**Calculated band gaps of crystals that contain fluorine**

The band gaps below are computed values. We got them with rVV10 in VASP 6.6.1, for 6 crystals that contain fluorine. Unlike the other columns, the mean atomic mass needs no calculation. The formula gives it.

<table>
<tr><th>crystal</th><th>mean atomic mass (u)</th><th>band gap (eV)</th></tr>
<tr><td>TeH2C10O2F4 (P-1)</td><td>19</td><td>2.23</td></tr>
<tr><td>CuF2 (Pbca)</td><td>34</td><td>0.22</td></tr>
<tr><td>Ge4NClF4 (Cm)</td><td>42</td><td>2.49</td></tr>
<tr><td>AgF2 (Pbca)</td><td>49</td><td>0.00</td></tr>
<tr><td>ScNbSn2F6 (Amm2)</td><td>49</td><td>0.00</td></tr>
<tr><td>ZrHfN2F2 (P-4m2)</td><td>56</td><td>3.32</td></tr>
</table>

Now compare mean atomic mass and band gap. In this table there is no clear relation between them. Keep in mind that not every crystal here has been made. Some exist only on paper, and the calculations cannot tell which.